I calculated the volume per atom and maximum atomic spin moment for 13 crystals that contain rubidium with r2SCAN, using the unnamed code, and put the results in the table below. The mean atomic mass doesn't come out of the calculations at all. It is fixed by the formula.

```
crystal	mean atomic mass (u)	volume per atom (Å³)	max. spin moment of an atom (μB)
RbMnF3 (cubic perovskite)	39.5	15.085	4.216
RbK2Mn2F7 (I4/mmm)	33.9	15.905	4.204
Rb3CeF6 (Fm-3m)	51.1	23.647	0.928
RbCoCl3 (P6_3/mmc)	50.2	25.448	2.594
RbFeCl3 (P6_3/mmc)	49.5	25.779	3.544
Rb3Cr2Cl9 (P6_3/mmc)	48.5	27.137	2.648
Rb2MnS2 (Ibam)	58.0	29.991	4.220
RbCeSeO (Pmm2)	80.1	31.655	0.859
Rb2OsBr6 (Fm-3m)	93.4	32.117	1.256
RbFeBr4 (P4/mmm)	76.8	35.595	3.785
RbNaCuBr4 (I-4m2)	70.2	36.458	0.495
RbKCuBr4 (I-4m2)	72.5	37.806	0.491
CsRbCuBr4 (I-4m2)	85.9	39.233	0.480
```

Of all the crystals listed, Rb2MnS2 has the largest maximum atomic spin moment and CsRbCuBr4 the smallest maximum atomic spin moment: 4.220 μB and 0.480 μB, respectively. There is a general tendency for the maximum atomic spin moment to be smaller where the volume per atom is larger, with some exceptions. A case that breaks the pattern is RbFeBr4. Its volume per atom is larger than that of Rb3CeF6 (35.595 Å³ vs. 23.647 Å³), and still its maximum atomic spin moment is larger, 3.785 μB against 0.928 μB for Rb3CeF6. For the 3 crystals that contain manganese, the mean maximum atomic spin moment is 4.213 μB. For all the others it is 1.708 μB.